Data brief: density of states near the Fermi level, surface energy and mean nearest-neighbour distance of films that contain platinum

Each row is one of 11 films that contain platinum. The columns give density of states near the Fermi level, surface energy and mean nearest-neighbour distance. Every value was calculated with PBE, using GPAW.

```
crystal         crystal structure    film  DOS within 0.2 eV of the Fermi level (states/eV per atom)  surface energy (J/m²)  mean nearest-neighbour distance (Å)
VPt2(001)                    Immm   8.4 Å                                                      1.304                    2.2                                 2.69
PdPt(11-20)                  R-3m   8.4 Å                                                      2.057                    1.8                                 2.70
ScPt3(111)             Cu3Au type   6.9 Å                                                      0.973                    1.8                                 2.80
NiPtSi2(010)               Pmn2_1   5.4 Å                                                      0.643                    1.7                                 2.35
NiPtSiGe(010)              Pmc2_1  12.0 Å                                                      0.489                    1.6                                 2.36
VPt3(111)              Cu3Au type   4.5 Å                                                      0.994                    1.6                                 2.55
PtIrGe2(010)               Pmc2_1  18.8 Å                                                      0.200                    1.6                                 2.47
NiPtGe2(010)               Pmc2_1  18.2 Å                                                      0.447                    1.6                                 2.42
NiPtSi(110)          half-Heusler   9.8 Å                                                      0.443                    1.4                                 2.37
LaPt2Si2(100)              P4/nmm   4.3 Å                                                      0.721                    1.2                                 2.55
PdPtSi4(11-20)               R-3m   4.4 Å                                                      0.560                    0.9                                 2.48
```

The trend is positive. A larger mean nearest-neighbour distance usually comes with a higher density of states near the Fermi level. Not every pair fits. For PtIrGe2(010), the mean nearest-neighbour distance is 2.47 Å, larger than the 2.35 Å of NiPtSi2(010). Its density of states near the Fermi level of 0.200 states/eV per atom is lower than the 0.643 states/eV per atom of NiPtSi2(010). PdPt(11-20) has the highest density of states near the Fermi level in the table: 2.057 states/eV per atom. PtIrGe2(010) has the lowest: 0.200 states/eV per atom.